A computational survey of work function, density of states near the Fermi level and mean nearest-neighbour distance in films that contain lutetium

For 7 films that contain lutetium, the table lists the work function, density of states near the Fermi level and mean nearest-neighbour distance as computed with LDA. I ran all calculations in VASP.

```
crystal	crystal structure	film	work function (eV)	DOS within 0.2 eV of the Fermi level (states/eV per atom)	mean nearest-neighbour distance (Å)
LuNi2B2C(100)	I4/mmm	3.4 Å	4.84	0.500	1.7789
LuPtBi(110)	half-Heusler	11.5 Å	4.08	0.204	2.7667
LuCoTeSe(11-20)	P3m1	7.5 Å	4.17	0.982	2.4540
LuMg6Sc(111)	–	10 Å, Sc at the surface	3.77	0.926	3.0592
LuYMg6(111)	–	10 Å, Y at the surface	3.65	0.765	3.1003
LuMg3(111)	–	10 Å, Lu at the surface	3.74	0.809	3.1004
LiLuMg6(111)	–	10 Å, Li at the surface	3.69	0.690	3.0531
```

The mean nearest-neighbour distance ranges from 1.7789 Å for LuNi2B2C(100) to 3.1004 Å for LuMg3(111). Crystals with a larger mean nearest-neighbour distance tend to have a smaller work function. An exception is found for LuMg6Sc(111) and LiLuMg6(111): the mean nearest-neighbour distance of LuMg6Sc(111) is larger (3.0592 Å against 3.0531 Å), yet its work function is larger (3.77 eV against 3.69 eV).